### Table of net spin moment per atom and Fermi velocity for crystals of two elements

Calculations with PBE in Quantum ESPRESSO provided the net spin moment per atom and Fermi velocity of the 10 crystals of two elements listed here. Before these calculations, all structures had been relaxed with PBEsol.

| crystal | structure | net moment per atom (μB) | mean Fermi velocity (×10⁵ m/s) |
|---|---|---|---|
| CoIr | P-3m1 | 0.822 | 3.846 |
| FeSi | P6_3/mmc | 0.716 | 2.906 |
| CoCu2 | I4/mmm | 0.541 | 3.660 |
| NiO | rock salt | 0.749 | 3.422 |
| NiPd | P4/nmm | 0.498 | 2.742 |
| CoAg | P3m1 | 0.844 | 4.906 |
| NiPt | P4/mmm | 0.498 | 3.287 |
| CrB2 | P6/mmm | 0.265 | 2.592 |
| FeB2 | P6/mmm | 0.221 | 3.348 |
| NiPd | Pmmn | 0.525 | 2.351 |

In this set, FeB2 has the smallest net spin moment per atom, 0.221 μB, and CoAg the largest, 0.844 μB. As a tendency, the Fermi velocity is higher for the crystals with a larger net spin moment per atom. The tendency fails for NiPd (Pmmn) and FeB2. Although NiPd (Pmmn) has the larger net spin moment per atom, 0.525 μB against 0.221 μB, its Fermi velocity of 2.351 ×10⁵ m/s is lower than the 3.348 ×10⁵ m/s of FeB2. The mean net spin moment per atom is 0.736 μB for the 3 crystals that contain cobalt and 0.496 μB for all others.